Calculated density of states near the Fermi level, Fermi velocity, volume per atom and density of crystals that contain palladium

The entries in the table are the density of states near the Fermi level, Fermi velocity, volume per atom and density of 9 crystals that contain palladium, computed with optB88-vdW in VASP 6.6.1.

| crystal | DOS within 0.2 eV of the Fermi level (states/eV per atom) | mean Fermi velocity (×10⁵ m/s) | volume per atom (Å³) | density (g/cm³) |
|---|---|---|---|---|
| Pd3Pt (P-6m2) | 2.28 | 2.40 | 15.4 | 13.83 |
| AuPd2Sn (P4/mmm) | 0.60 | 4.47 | 17.3 | 12.68 |
| PdSb (NiAs type) | 0.47 | 8.14 | 21.2 | 8.92 |
| MgPd (CsCl type) | 0.45 | 8.12 | 15.9 | 6.82 |
| CuPd2Sn (P4/mmm) | 0.43 | 6.32 | 15.8 | 10.38 |
| PdBi2 (I4/mmm) | 0.42 | 8.43 | 25.3 | 11.46 |
| LiPd2Sn (Heusler) | 0.41 | 8.53 | 16.0 | 8.81 |
| Cu2Pd (I4/mmm) | 0.27 | 8.74 | 13.1 | 9.88 |
| LiAl2Pd (Heusler) | 0.23 | 10.73 | 14.2 | 4.89 |

Of the crystals listed, Pd3Pt has the highest density of states near the Fermi level, 2.28 states/eV per atom, and LiAl2Pd the lowest, 0.23 states/eV per atom. The density of states near the Fermi level and the Fermi velocity run roughly against each other: a higher density of states near the Fermi level usually comes with a lower Fermi velocity. PdSb and CuPd2Sn go against this trend. PdSb has the higher density of states near the Fermi level of the two (0.47 states/eV per atom against 0.43 states/eV per atom), yet its Fermi velocity, 8.14 ×10⁵ m/s, is higher than that of CuPd2Sn, 6.32 ×10⁵ m/s.